## Calculated formation energy and density for crystals that contain oxygen

The formation energy and density of 10 crystals that contain oxygen were computed at the SevenNet-0 level with SevenNet. The table below collects the results.

```
crystal     structure  formation energy (eV/atom)  density (g/cm³)
BaCaTi2O6        Amm2                      -3.133             4.81
ZrTiAl4O10       Amm2                      -3.072             3.84
HfTi2NbO8        C222                      -3.033             5.31
Sr2HfSnO6      P4/mmm                      -2.820             6.72
ScInO3           P3m1                      -2.468             5.60
Ca2PbO4          Pbam                      -2.189             5.82
In2CdO4        spinel                      -1.489             6.64
BiAsO4         I4_1/a                      -1.340             7.35
ZnCdO2       I4_1/amd                      -1.157             7.24
Pt3O4           Pm-3n                      -0.450            11.88
```

A higher density generally went together with a higher formation energy. Against this tendency, the formation energy of Sr2HfSnO6 (-2.820 eV/atom) was lower than that of Ca2PbO4 (-2.189 eV/atom), even though its density was higher (6.72 g/cm³ against 5.82 g/cm³).